**Table of distance to the site's neighbours and change in volume per atom for point defects in crystals that contain nitrogen**

The table below lists the distance to the site's neighbours and change in volume per atom of 10 point defects in crystals that contain nitrogen, calculated with r2SCAN in the unnamed plane-wave code.

```
crystal,crystal structure,defect,mean distance to neighbours (Å),change in volume (%)
GaIn3As2N2,P-4m2,25% Sn,2.702,3.3
Mg2PN3,Cmc2_1,12.5% Sb,2.455,5.2
YSc4N5,C2/m,6.67% C,2.337,0.8
NbMoN2,P3m1,"Zr-doped, cell of 32 atoms",2.296,0.9
Sc8ZrN6,R-3,16.7% O,2.263,-0.6
ZrTiN2,R-3m,25% Hf,2.226,2.6
AlN,rock salt,12.5% C,2.037,2.2
GaN,wurtzite,"12.5% O, +2% biaxial strain in the (0001) plane",2.023,1.3
Si3N4,P31c,"Pd-doped, cell of 28 atoms",1.989,2.8
Si5GeN8,Pm,10% Ga,1.860,2.3
```

The change in volume per atom is largest for Mg2PN3 with 12.5% Sb and smallest for Sc8ZrN6 with 16.7% O, at 5.2 % and -0.6 % respectively. Plotting the distance to the site's neighbours against the change in volume per atom for these entries gives no recognizable trend.